# Table of outward shift of the neighbours and defect formation energy for point defects in crystals that contain sulfur

For 17 point defects in crystals that contain sulfur, the outward shift of the neighbours and defect formation energy were calculated with rev-vdW-DF2 using VASP, and the results are given below.

| crystal | crystal structure | defect | mean outward shift of neighbours (Å) | defect formation energy (eV) |
|---|---|---|---|---|
| GaIn3Se2S2 | R3m | S-on-Ga antisite, +2.4% biaxial strain in the (0001) plane, cell of 32 atoms | 0.166 | 1.787 |
| HfWTe2S2 | P-6m2 | Te-on-S antisite, cell of 24 atoms | 0.116 | 1.468 |
| MoSnS4 | P-6m2 | S vacancy (next to 3 Mo), cell of 23 atoms | 0.026 | 3.696 |
| Mo4Se7S | P3m1 | Se-on-Mo antisite (site 4 of 4), cell of 36 atoms | 0.146 | 5.059 |
| TiSn2Se2S4 | P3m1 | Se vacancy (next to 3 Ti), cell of 35 atoms | 0.252 | 2.118 |
| PdPtSe2S2 | P-1 | S-on-Se antisite (next to 2 Pd and 1 Se), cell of 24 atoms | −0.039 | −0.210 |
| Pt4TeSe3S4 | Cm | Pt-on-S antisite (site 2 of 4), cell of 24 atoms | −0.007 | 0.977 |
| Mo2Se3S | Imm2 | Mo vacancy (next to 4 S and 2 Se), cell of 23 atoms | 0.004 | 6.005 |
| GeSnSe2S2 | C2/m | Se vacancy, cell of 35 atoms | 0.237 | 0.993 |
| Zr2HfS6 | P-3m1 | Hf-on-Zr antisite, cell of 36 atoms | −0.019 | −0.054 |
| TaWTeS3 | P3m1 | W-on-S antisite (site 2 of 3), cell of 24 atoms | −0.248 | 4.407 |
| PtSnS4 | P3m1 | Pt vacancy, cell of 23 atoms | −0.133 | 3.670 |
| WMoTe3S | P3m1 | Te vacancy (site 3 of 3), cell of 23 atoms | −0.019 | 2.619 |
| NbW3SeS7 | P3m1 | S vacancy (site 7 of 7), cell of 35 atoms | 0.126 | 2.833 |
| NbReW2S8 | Pmm2 | Re-on-S antisite (site 3 of 4), cell of 24 atoms | 0.045 | 5.621 |
| NbMo3Se4S4 | Pm | Nb-on-Mo antisite (next to 3 S and 3 Se), cell of 24 atoms | 0.034 | −0.464 |
| PdSeS | Pca2_1 | S vacancy, cell of 23 atoms | −0.151 | 1.837 |

Of all entries, the Se vacancy in TiSn2Se2S4 has the largest outward shift of the neighbours, 0.252 Å, and the W-on-S antisite in TaWTeS3 the smallest, −0.248 Å. Sorting by defect formation energy gives no clear order in outward shift of the neighbours. With 0.977 eV and 0.993 eV, the defect formation energy of the Pt-on-S antisite in Pt4TeSe3S4 and the Se vacancy in GeSnSe2S2 is almost equal. Their outward shift of the neighbours differs clearly, −0.007 Å for the Pt-on-S antisite in Pt4TeSe3S4 and 0.237 Å for the Se vacancy in GeSnSe2S2.

Defect energies are for neutral defects, with atoms exchanged with the pure elements.